The entries in the table are the mean nearest-neighbour distance, density and band gap of 12 crystals that contain oxygen, computed with PBE in CP2K. No calculation enters the mean atomic mass. It follows from the formula of each crystal.

```
crystal     structure  mean atomic mass (u)  mean nearest-neighbour distance (Å)  density (g/cm³)  band gap (eV)
SnPbSO2          Amm2                 77.99                                 2.33              7.2          0.000
TeO2           rutile                 53.20                                 2.20              5.8          0.000
KLaTi2O6        I-42m                 36.97                                 2.11              5.0          1.830
InSbS2O2         Cmmm                 55.45                                 2.25              5.0          0.000
Ca3Zr2HfO9       Cmmm                 41.68                                 2.16              4.9          3.410
RbNbO3           P4mm                 45.27                                 2.11              4.4          1.504
Al3GaO6           R-3                 24.67                                 1.88              4.3          4.391
CsScWMoO8        P3m1                 48.80                                 1.93              3.9          3.738
TiGeN2O            Cc                 32.90                                 1.82              3.4          2.479
HfSnO4          F-43m                 60.20                                 1.93              3.4          3.768
Li4NbO4          I4/m                 20.52                                 1.95              3.1          0.000
K3NaCr2O8       P-3m1                 26.59                                 1.94              2.6          2.839
```

Crystals with a larger band gap tend to have a smaller mean nearest-neighbour distance, although the trend is not without exceptions. The trend does not hold for Ca3Zr2HfO9 and Li4NbO4. With 3.410 eV, Ca3Zr2HfO9 has the larger band gap (against 0.000 eV for Li4NbO4), but its mean nearest-neighbour distance is larger: 2.16 Å against 1.95 Å.